Here we look at 6 point defects in crystals that contain lithium. Their gap between filled and empty levels and maximum atomic spin moment were calculated with RPBE, using GPAW, and are collected in the table. The structures were not relaxed with the same method: that step was done earlier with PBEsol.

```
crystal    crystal structure                                                                    defect  gap between filled and empty levels (eV)  max. spin moment of an atom (μB)
LiCoO2                  R-3m                                                Pb-doped, cell of 28 atoms                                       0.0                               0.2
LiCl                    R-3m  Cu interstitial, +1% biaxial strain in the (111) plane, cell of 33 atoms                                       0.4                               0.2
Li3BN2              I4_1/amd                                                 C-doped, cell of 24 atoms                                       0.1                               0.2
Li2H2SeO5               P2_1                                                                     10% N                                       1.0                               0.3
Li3TaO4               Pmn2_1                                         Ta interstitial, cell of 33 atoms                                       0.4                               0.4
Li2NbBiO6                 R3                                              Bi vacancy, cell of 39 atoms                                       0.0                               0.5
```

If we sort the crystals by gap between filled and empty levels, the maximum atomic spin moment goes up and down without a clear pattern.